## Band gaps of crystals of space group P3m1

I calculated the band gaps of 6 crystals of space group P3m1 with LC-ωPBE, using the unnamed code, and collected the results in the following table. For the geometry, structures that had previously been relaxed with r2SCAN were used. The mean atomic mass was not calculated in the runs. It was worked out from the chemical formula.

| crystal | band gap (eV) | mean atomic mass (u) |
|---|---|---|
| ZnCd5Te4Se2 | 5.53 | 108 |
| BeCd5Te4Se2 | 5.50 | 103 |
| ZrZnN2 | 8.13 | 46 |
| Cd5HgTe4Se2 | 5.08 | 119 |
| MgCd5Te4Se2 | 5.67 | 105 |
| TiZnN2 | 6.87 | 35 |

I found that a higher mean atomic mass usually went together with a smaller band gap. ZnCd5Te4Se2 and BeCd5Te4Se2 went against this. With 108 u, ZnCd5Te4Se2 had a higher mean atomic mass than BeCd5Te4Se2, which had 103 u. Even so, the band gap of ZnCd5Te4Se2, 5.53 eV, was larger than that of BeCd5Te4Se2, 5.50 eV.

ZrZnN2 had the largest band gap of all the crystals, 8.13 eV, whereas the band gap of Cd5HgTe4Se2 was the smallest, 5.08 eV. The 3 crystals that contain zinc had a mean band gap of 6.84 eV, while the mean for the remaining crystals was 5.42 eV.